# On the electron affinity, surface energy and mean nearest-neighbour distance of films with (10-10) faces

In the table that follows, 10 films with (10-10) faces are listed together with their electron affinity, surface energy and mean nearest-neighbour distance, as calculated with PBE in VASP.

```
crystal,crystal structure,film,electron affinity (eV),surface energy (J/m²),mean nearest-neighbour distance (Å)
MgTe(10-10),NiAs type,18.3 Å,4.512,0.41,2.952
CdSe(10-10),wurtzite,3.8 Å,3.946,0.20,2.610
Mg4PBr5(10-10),P-62m,13.6 Å,3.417,0.08,2.555
BeTe(10-10),wurtzite,13.8 Å,3.183,0.37,2.408
GaInS3(10-10),R32,3.7 Å,4.508,0.00,2.385
MgS(10-10),P6_3mc,10.5 Å,3.968,0.86,2.378
Sc2GaN3(10-10),P-3m1,8.2 Å,3.438,2.55,2.035
ZnO(10-10),wurtzite,14.2 Å,4.986,0.86,1.958
GaAlN2(10-10),R-3m,3.4 Å,4.893,1.86,1.917
SiO2(10-10),R32,4.6 Å,3.403,1.06,1.617
```

The values of the surface energy extend from 0.00 J/m², obtained for GaInS3(10-10), up to 2.55 J/m², obtained for Sc2GaN3(10-10). A tendency is seen for the surface energy to decrease as the mean nearest-neighbour distance increases: crystals with a larger mean nearest-neighbour distance mostly show a lower surface energy. Comparison of MgTe(10-10) with GaInS3(10-10) shows a departure from this pattern. The mean nearest-neighbour distance of MgTe(10-10) is larger (2.952 Å compared with 2.385 Å), whereas its surface energy is higher (0.41 J/m² compared with 0.00 J/m²). When the 3 crystals that contain gallium are taken separately, their surface energies average 1.47 J/m². The other crystals average 0.55 J/m².